Results: volume per atom, Debye temperature, Young's modulus and formation energy for crystals that contain lead

The table below lists the volume per atom, Debye temperature, Young's modulus and formation energy of 11 crystals that contain lead, which I calculated with SevenNet-0 in SevenNet 0.13.0.

| crystal | structure | volume per atom (Å³) | elastic Debye temperature (K) | Young's modulus (GPa) | formation energy (eV/atom) |
|---|---|---|---|---|---|
| HfSiGePbO8 | P-1 | 11.11 | 510.97 | 233.53 | −2.044 |
| SrSn2PbO6 | P4/mmm | 13.96 | 446.97 | 200.15 | −1.808 |
| BaHfSnPbO6 | P4/mmm | 14.50 | 423.61 | 208.84 | −2.407 |
| La2HfPbO6 | R-3 | 16.50 | 289.84 | 98.03 | −2.978 |
| BaSrPb2HF7 | Amm2 | 18.11 | 240.21 | 55.99 | −2.740 |
| HfFePb | P-62m | 19.53 | 181.77 | 73.31 | 0.142 |
| YPbPS | P4/mmm | 24.53 | 254.94 | 79.00 | −1.049 |
| MgPbSe2 | R-3m | 25.32 | 232.35 | 70.15 | −0.877 |
| Cd3Pb3Te3SeS2 | Cm | 28.05 | 155.27 | 39.32 | −0.443 |
| Pb4Se3S | Pm-3m | 29.33 | 172.57 | 51.83 | −0.559 |
| BaPbS2 | R-3m | 30.34 | 209.08 | 55.96 | −1.336 |

HfSiGePbO8 has the highest Young's modulus in the table, 233.53 GPa, and Cd3Pb3Te3SeS2 has the lowest Young's modulus, 39.32 GPa. On the whole, the Debye temperature is higher where the Young's modulus is higher. I note HfFePb against BaSrPb2HF7 as an exception: the Young's modulus is 73.31 GPa vs. 55.99 GPa, so the Young's modulus of HfFePb is higher, while its Debye temperature, 181.77 K, is lower than the 240.21 K I get for BaSrPb2HF7. Among the entries, 4 crystals contain oxygen. Their mean Young's modulus is 185.14 GPa, while the others average 60.79 GPa.